### Results for films with (010) faces: electron affinity, ionisation energy and minimum direct gap

Each of the 10 films with (010) faces in the table was calculated with HSE06@PBE in GPAW, and the columns give the resulting electron affinity, ionisation energy and minimum direct gap. Before these calculations, all structures had been relaxed with PBEsol.

```
crystal	crystal structure	film	electron affinity (eV)	ionisation energy (eV)	minimum direct gap (eV)
GeSnO4(010)	Cmmm	16.4 Å	6.2	8.65	2.5
GaInN2(010)	–	12 Å, In at the surface	4.4	5.86	1.4
Ge3Te2S(010)	Cm	6.1 Å	4.1	4.88	1.0
BiSI(010)	Pnma	8.3 Å	3.8	6.60	2.8
Ge2SnTe2Se(010)	Cm	4.2 Å	3.8	4.68	1.0
AlGaInSb3(010)	Imm2	8.9 Å	3.7	4.89	1.1
AlGaIn2P4(010)	Cm	8.0 Å	3.5	5.92	2.6
Pb3Se2C3O7(010)	–	8 Å, Se at the surface	3.0	5.67	2.7
CdPbO2(010)	P2_1/m	4.0 Å	2.5	5.97	3.6
KIO3(010)	P2_1/m	12.7 Å	2.4	7.04	4.7
```

Where the ionisation energy is higher, the minimum direct gap is usually larger too. Compare GeSnO4(010) and CdPbO2(010): the ionisation energy is 8.65 eV for GeSnO4(010) and 5.97 eV for CdPbO2(010), yet the minimum direct gap of GeSnO4(010), 2.5 eV, is smaller than that of CdPbO2(010), 3.6 eV. The mean minimum direct gap is 3.4 eV among the 4 crystals that contain oxygen and 1.6 eV among the others. Almost the same ionisation energy (5.86 eV for GaInN2(010), 5.97 eV for CdPbO2(010)) goes with a clearly different minimum direct gap (1.4 eV against 3.6 eV).